We calculated the densities of states near the Fermi level of 14 crystals that contain arsenic. The method was LDA, and the program was Elk. The results fill the table below. The atom positions and cell shapes come from an earlier relaxation with PBEsol. Unlike the other values, the mean atomic mass is fixed by the formula alone. Whether all of these crystals can be made is a separate question. These calculations do not answer it. Some of the crystals are known only on paper.

| crystal | mean atomic mass (u) | DOS within 0.2 eV of the Fermi level (states/eV per atom) |
|---|---|---|
| Au3As (Cu3Au type) | 166 | 0.36 |
| Hg3As2 (Pn-3m) | 150 | 0.48 |
| Hg2AsBr (P3m1) | 139 | 0.14 |
| Ag3As (Cu3Au type) | 100 | 0.30 |
| InSbAsP (Pmm2) | 86 | 0.30 |
| Nb6AlAs (Pm-3) | 82 | 1.19 |
| GaAs (NiAs type) | 72 | 0.43 |
| Nb2AsC (P6_3/mmc) | 68 | 0.36 |
| Cu3As (Cu3Au type) | 66 | 0.29 |
| Sc2TaVAl2As2 (Pm) | 66 | 0.38 |
| VAs (NiAs type) | 63 | 0.66 |
| ZnSiAs2 (P4/mmm) | 61 | 0.44 |
| InBAsP (P3m1) | 58 | 0.09 |
| ScAl2As3 (P-6m2) | 54 | 0.24 |

The density of states near the Fermi level ranges from 0.09 states/eV per atom for InBAsP up to 1.19 states/eV per atom for Nb6AlAs. Knowing the density of states near the Fermi level of a crystal in this table tells you little about its mean atomic mass. 3 crystals in the table contain aluminium. Their mean density of states near the Fermi level is 0.60 states/eV per atom. For the rest, it is 0.35 states/eV per atom.